In the following table, 19 point defects in crystals that contain silicon are compared by their outward shift of the neighbours and defect formation energy. These values come from calculations with SevenNet-0+D3(BJ) in SevenNet.

| crystal | crystal structure | defect | mean outward shift of neighbours (Å) | defect formation energy (eV) |
|---|---|---|---|---|
| SiP2 | Pbam | Si vacancy (site 2 of 2), cell of 47 atoms | −0.6 | 0.896 |
| Lu2Si2O7 | P4_12_12 | Si vacancy, cell of 43 atoms | −0.4 | 12.176 |
| Si2GeO6 | C2 | O vacancy (site 3 of 3), cell of 35 atoms | −0.3 | 4.550 |
| La2Si3O9 | P6_3/m | O vacancy (2-fold site), cell of 27 atoms | −0.3 | 5.447 |
| TiSiN2O | Cc | O vacancy, cell of 29 atoms | −0.2 | 6.028 |
| SiO2 | I-4m2 | O vacancy (site 2 of 3), cell of 29 atoms | −0.2 | 5.773 |
| Si2N2O | Cmc2_1 | N vacancy, cell of 29 atoms | −0.2 | 5.350 |
| Zr2SiGeO8 | I-4 | Ge-on-Zr antisite (site 2 of 2), cell of 24 atoms | −0.1 | 7.088 |
| SiGe3N4O2 | P1 | Ge vacancy (site 1 of 3), cell of 29 atoms | 0.0 | 9.750 |
| Si3Ge3N8 | Pm | Ge vacancy (site 3 of 3), cell of 27 atoms | 0.0 | 9.002 |
| SiC | P6_3mc | C vacancy (site 1 of 3), cell of 47 atoms | 0.0 | 2.630 |
| SiGeO4 | P2_1/c | O vacancy (next to 1 Ge and 2 Si), cell of 35 atoms | 0.0 | 5.701 |
| Si2Ge3SnN8 | Pm | Ge vacancy (site 2 of 3), cell of 27 atoms | 0.0 | 8.750 |
| CrSiTe3 | – | Cr vacancy, sheet, cell of 29 atoms | 0.0 | 1.556 |
| MgSiO3 | R3c | Mg vacancy, cell of 39 atoms | 0.1 | 7.844 |
| Si3GeO8 | Cmmm | Ge-on-Si antisite (site 1 of 2), cell of 48 atoms | 0.1 | 3.256 |
| MgAl2SiO6 | P-3m1 | Mg-on-Al antisite, cell of 40 atoms | 0.1 | 3.061 |
| TiSiO4 | Cmmm | Ti-on-Si antisite, cell of 24 atoms | 0.1 | −0.525 |
| SnSiO4 | Cmmm | Si vacancy, cell of 23 atoms | 0.2 | 13.498 |

Among these crystals, the defect formation energy is highest for the Si vacancy in SnSiO4 (13.498 eV) and lowest for the Ti-on-Si antisite in TiSiO4 (−0.525 eV). Comparing the outward shift of the neighbours with the defect formation energy does not show a clear pattern in this table. The energies of the defects are for the neutral case, where atoms are exchanged with the pure elements.